The values of change in volume per atom and maximum gap near the Fermi level shown here for 9 tellurium-doped crystals were obtained from calculations with PBEsol, run in GPAW 26.7.0.

```
crystal,crystal structure,defect,change in volume (%),max. gap near the Fermi level (eV)
GaAs,I-4m2,"Te-doped, −3% biaxial strain in the (001) plane, cell of 32 atoms",1.7,0.37
Be2SiGeAs4,I-4,"Te-doped, cell of 32 atoms",1.7,0.40
CdS,zinc blende,"Te-doped, cell of 32 atoms",2.0,0.90
Al2AsP,P-4m2,"Te-doped, cell of 32 atoms",1.1,0.93
Al2GaAs3,P3m1,"Te-doped, cell of 24 atoms",2.6,1.00
K3BaSe2Cl,P4/mmm,"Te-doped, cell of 28 atoms",2.2,1.28
Cs3Sb2Cl9,P321,"Te-doped, cell of 28 atoms",2.9,1.58
Rb2ICl,P4/mmm,"Te-doped, cell of 32 atoms",2.6,2.52
KI,Immm,"Te-doped, −2.25% biaxial strain in the (110) plane, cell of 32 atoms",0.6,2.96
```

In change in volume per atom, the table spans from Te-doped KI, at 0.6 %, up to Te-doped Cs3Sb2Cl9, at 2.9 %. Knowing the change in volume per atom of a crystal in this set says little about its maximum gap near the Fermi level. Averaged over the 3 crystals that contain chlorine, the change in volume per atom is 2.6 %, while the remaining crystals average 1.6 %.